## Crystals that contain zirconium: volume per atom, elastic constant C44 and maximum zone-centre phonon frequency without LO shift

Calculated data: volume per atom, elastic constant C44 and maximum zone-centre phonon frequency without LO shift of 10 crystals that contain zirconium. Method: MACE-MPA-0. Program: MACE 0.3.16.

| crystal | volume per atom (Å³) | C44 (GPa) | max. phonon at Γ, no LO shift (cm⁻¹) |
|---|---|---|---|
| ZrCrCN (P4/mmm) | 10.7 | 127 | 548.78 |
| ZrHf2CN2 (I4/mmm) | 12.0 | 150 | 484.09 |
| BaSrZrTiO6 (F-43m) | 13.8 | 66 | 773.05 |
| Ba2ZrSnO6 (Fm-3m) | 15.0 | 80 | 715.87 |
| ZrAl3 (Cu3Au type) | 17.1 | 74 | 321.09 |
| ZrTaGe2 (P4/mmm) | 18.9 | 31 | 244.14 |
| Zr2Hf2SnS10 (R-3m) | 20.1 | 23 | 305.34 |
| Zr6TiTe2 (P-62m) | 21.9 | 56 | 213.79 |
| ZrZn4Sb2As2 (P4/mmm) | 22.8 | 17 | 202.81 |
| Ba2ZrSnS6 (P4/mmm) | 25.8 | 22 | 337.74 |

For elastic constant C44, the top value is 150 GPa, for ZrHf2CN2. The bottom value is 17 GPa, for ZrZn4Sb2As2. Volume per atom and elastic constant C44 tend to move in opposite directions. Where the volume per atom is larger, the elastic constant C44 is mostly lower. ZrHf2CN2 goes against this: its volume per atom is larger than that of ZrCrCN (12.0 Å³ against 10.7 Å³), yet its elastic constant C44 is higher (150 GPa against 127 GPa).

Not every crystal here is known to be makeable. Some are only hypothetical.